Substitution energy and maximum gap near the Fermi level of niobium-doped crystals that contain oxygen

Listed here are 7 niobium-doped crystals that contain oxygen with their substitution energy and maximum gap near the Fermi level. The values come from calculations with PBEsol, run in GPAW.

| crystal | crystal structure | defect | substitution energy (eV) | max. gap near the Fermi level (eV) |
|---|---|---|---|---|
| YScTa2O8 | P2 | Nb-doped, cell of 24 atoms | 0.43 | 3.73 |
| LuTaO4 | C2/c | Nb-doped, cell of 24 atoms | 0.29 | 3.59 |
| LaYTa2O8 | P2 | Nb-doped, cell of 24 atoms | 0.34 | 3.59 |
| Na2WSnO6 | R-3 | Nb-doped, cell of 40 atoms | 0.33 | 2.77 |
| SrTiO3 | cubic perovskite | Nb-doped, cell of 35 atoms | 1.04 | 2.02 |
| Ta2O5 | Cmmm | Nb-doped, cell of 28 atoms | 0.45 | 1.99 |
| W3MoO12 | Pmm2 | Nb-doped, cell of 32 atoms | -0.01 | 0.60 |

In this set, the maximum gap near the Fermi level does not follow the substitution energy in any recognizable way.